Here are 10 crystals that contain carbon with their elastic constant C12, Young's modulus and Poisson's ratio. Every value comes from a PET-OMAD-S calculation run in UPET 0.3.1.

```
crystal     structure  C12 (GPa)  Young's modulus (GPa)  Poisson's ratio
Ti2VC3          P-3m1        132                 400.59            0.233
VMoC2            R-3m        195                 389.90            0.288
Hf3CN2         P6_322        148                 356.12            0.239
Zr4CN3          Pm-3m         95                 352.30            0.246
HfWC             P3m1        116                 266.01            0.300
Zr2Ta2SiC3        R3m        115                 235.81            0.303
Ti3Si5C8          P-4        144                 209.74            0.316
ZrTa2MoC2        P3m1        111                 206.97            0.334
Si9C              R3m         59                 134.81            0.269
K2PtC2          P-3m1         19                  50.52            0.303
```

Look down the table and a trend appears: crystals whose Poisson's ratio is higher usually have a Young's modulus that is lower. Compare Zr2Ta2SiC3 with Si9C. Zr2Ta2SiC3 has a higher Poisson's ratio, 0.303 against 0.269, and still its Young's modulus, at 235.81 GPa, is higher than that of Si9C, at 134.81 GPa. Take HfWC and K2PtC2. Their Poisson's ratios are almost equal, at 0.300 and 0.303, while their Young's moduli, at 266.01 GPa and 50.52 GPa, are clearly different.